Here are 11 crystals that contain oxygen, each with its Young's modulus and elastic constant C33. None of these numbers is measured. They come from PET-OMat-S calculations that I ran in UPET 0.3.1.

| crystal | structure | Young's modulus (GPa) | C33 (GPa) |
|---|---|---|---|
| MgCd4O5 | I-4m2 | 63 | 106.85 |
| CdCo2O3 | I-4m2 | 73 | 122.53 |
| KSbN2O8 | R-3 | 77 | 41.41 |
| AgPO3 | R-3 | 127 | 138.54 |
| PrVSO2 | P4/mmm | 144 | 241.88 |
| BPO4 | I-4 | 148 | 163.09 |
| La2MnAlO6 | P4/mmm | 211 | 181.34 |
| CrInO3 | R3c | 220 | 225.66 |
| K2ZrWO6 | P4/mmm | 234 | 242.69 |
| Zr3WO8 | P-4m2 | 242 | 299.51 |
| Li2TaAsO6 | R3 | 282 | 318.00 |

The Young's moduli range from 63 GPa for MgCd4O5 up to 282 GPa for Li2TaAsO6. The Young's modulus and the elastic constant C33 largely move in step: the higher the one, the higher the other, as a rule. The tendency does not hold for La2MnAlO6 compared with PrVSO2. Although the Young's modulus of La2MnAlO6 is higher (211 GPa against 144 GPa), its elastic constant C33, 181.34 GPa, is lower than the 241.88 GPa of PrVSO2.

Whether each of these crystals can be made is not something these calculations reveal, and some of them are known only on paper.